# Calculated substitution energy, distance to the site's neighbours and change in volume per atom of hydrogen-doped crystals

The following table contains the substitution energy, distance to the site's neighbours and change in volume per atom of 8 hydrogen-doped crystals. None of the values are measured. They were obtained from calculations with r2SCAN in the unnamed code.

```
crystal    crystal structure                     defect  substitution energy (eV)  mean distance to neighbours (Å)  change in volume (%)
WN                   WC type  H-doped, cell of 36 atoms                     -0.09                           2.1814                  -0.4
Ge                  P6_3/mmc  H-doped, cell of 48 atoms                      2.28                           2.4569                  -1.2
LiNbO3                   R3c  H-doped, cell of 70 atoms                      2.49                           2.3470                   0.2
RuO2                    Pa-3  H-doped, cell of 24 atoms                      3.01                           1.9865                  -0.5
CaSeO4                I4_1/a  H-doped, cell of 24 atoms                      3.42                           2.0732                   1.1
NaLiNb2O6                 R3  H-doped, cell of 40 atoms                      4.87                           2.1882                  -0.2
MgZnGe2O6                 R3  H-doped, cell of 40 atoms                      6.09                           2.0261                   1.2
BeO                 P4_2/mnm  H-doped, cell of 64 atoms                      9.29                           1.7271                   0.6
```

The change in volume per atom ranges from -1.2 % for H-doped Ge to 1.2 % for H-doped MgZnGe2O6. A higher substitution energy usually goes together with a larger change in volume per atom in this table. Not every pair follows this rule. With 2.28 eV against -0.09 eV, H-doped Ge has a higher substitution energy than H-doped WN, but its change in volume per atom is smaller: -1.2 % compared with -0.4 %. Defect energies here refer to neutral defects and to atoms exchanged with the pure elements.